Defect formation energy and maximum shift of a host atom of niobium vacancies

Consider the 16 niobium vacancies in the table below, whose defect formation energy and maximum shift of a host atom have been obtained from PET-OMAD-S calculations run in UPET 0.3.1.

| crystal | crystal structure | defect | defect formation energy (eV) | max. shift of a host atom (Å) |
|---|---|---|---|---|
| TaNbP2 | Imm2 | Nb vacancy, cell of 31 atoms | 3.7 | 0.0 |
| Nb3Mo13 | Pm-3m | Nb vacancy, cell of 31 atoms | 3.3 | 0.0 |
| Nb3AlC2 | P6_3/mmc | Nb vacancy (3-fold site), cell of 47 atoms | 3.8 | 0.1 |
| ZrHfNbN3 | I4mm | Nb vacancy, cell of 29 atoms | 0.5 | 0.1 |
| NbTe2 | C2/m | Nb vacancy (site 1 of 2), cell of 26 atoms | 2.6 | 0.1 |
| Ta2NbC3 | P-6m2 | Nb vacancy, cell of 35 atoms | 5.2 | 0.1 |
| Ta2Nb3N5 | P-6m2 | Nb vacancy (site 2 of 2), cell of 39 atoms | 2.9 | 0.1 |
| TiNbAl6 | Cmmm | Nb vacancy, cell of 31 atoms | 2.5 | 0.1 |
| Nb4GaSe8 | F-43m | Nb vacancy, cell of 25 atoms | 2.8 | 0.1 |
| Nb5CN4 | I4/m | Nb vacancy (next to 2 C and 4 N), cell of 29 atoms | 1.3 | 0.2 |
| Ti3NbSi4 | Pmmm | Nb vacancy, cell of 31 atoms | 1.4 | 0.2 |
| TaNbCN | P6_3mc | Nb vacancy, −0.8% biaxial strain in the (0001) plane, cell of 31 atoms | 2.7 | 0.2 |
| ScNbH2 | Pmmm | Nb vacancy, cell of 31 atoms | 2.1 | 0.2 |
| TaNbP4 | Cm | Nb vacancy, cell of 35 atoms | 5.2 | 0.4 |
| Ba2CaNb4PbO12 | I4/mmm | Nb vacancy, cell of 39 atoms | 1.6 | 0.6 |
| Nb2PdS6 | – | Nb vacancy, sheet, cell of 26 atoms | 6.2 | 1.5 |

The defect formation energy is highest for the Nb vacancy in Nb2PdS6, at 6.2 eV, and lowest for the Nb vacancy in ZrHfNbN3, at 0.5 eV. In this set of crystals, knowing the defect formation energy tells us little about the maximum shift of a host atom. Taking the 4 crystals that contain nitrogen as one group, we find a mean defect formation energy of 1.9 eV, and for all other crystals 3.4 eV.